Table of mean nearest-neighbour distance and electron affinity for sheets that contain platinum

The table lists 11 sheets that contain platinum with their mean nearest-neighbour distance and electron affinity. We calculate all values with rev-vdW-DF2 in VASP.

| crystal | form | mean nearest-neighbour distance (Å) | electron affinity (eV) |
|---|---|---|---|
| PtSe2 | 2 layers | 2.5273 | 4.850 |
| PtSn2S6 | single layer | 2.4766 | 5.059 |
| Pt2Se3S | single layer | 2.4646 | 4.631 |
| Pt3Se4S2 | 2 layers | 2.4549 | 4.888 |
| PtSeS | single layer | 2.4492 | 4.662 |
| PtSnS4 | 2 layers | 2.4358 | 5.231 |
| Pt2SnS6 | 2 layers | 2.4174 | 5.017 |
| PtS2 | 4 layers | 2.4004 | 5.144 |
| PdPt3S8 | 2 layers | 2.3950 | 5.470 |
| MnPtS4 | 2 layers | 2.3513 | 5.830 |
| PtO2 | 3 layers | 2.0465 | 5.829 |

The table shows a trend. The electron affinity is usually smaller in crystals whose mean nearest-neighbour distance is larger. An exception is PtSn2S6 against PtSeS: PtSn2S6 has the larger mean nearest-neighbour distance of the two (2.4766 Å against 2.4492 Å), yet its electron affinity of 5.059 eV is larger than that of PtSeS (4.662 eV).

Another exception comes from PtSe2 and Pt2Se3S. The mean nearest-neighbour distance of PtSe2 is 2.5273 Å, and that of Pt2Se3S is 2.4646 Å. So PtSe2 has the larger mean nearest-neighbour distance. Still, its electron affinity of 4.850 eV is larger than the 4.631 eV of Pt2Se3S. Pt2Se3S shows the smallest electron affinity, 4.631 eV. MnPtS4 shows the largest, 5.830 eV.